## A look at volumes per atom in crystals of space group R3m

For 9 crystals of space group R3m, the volumes per atom shown below come from calculations with PBE, run in VASP 6.6.1. Of all the numbers in the table, only the mean atomic mass is fixed by the formula instead of calculated.

| crystal | volume per atom (Å³) | mean atomic mass (u) |
|---|---|---|
| Cl | 48.3 | 35 |
| GaAlN2 | 11.2 | 31 |
| DyMgF | 21.5 | 69 |
| Li3GeN | 12.5 | 21 |
| B3N | 6.8 | 12 |
| SnTe | 33.4 | 123 |
| Al3BiO3 | 15.1 | 48 |
| La3Hf2O3 | 22.3 | 103 |
| BaGaSiCl | 25.6 | 68 |

As a rule, volume per atom and mean atomic mass rise together in this table. Cl and DyMgF go against this tendency. Cl has the larger volume per atom (48.3 Å³ against 21.5 Å³), yet its mean atomic mass is lower than that of DyMgF: 35 u compared with 69 u. For volume per atom, the 3 crystals that contain nitrogen average 10.2 Å³, against 27.7 Å³ for the others.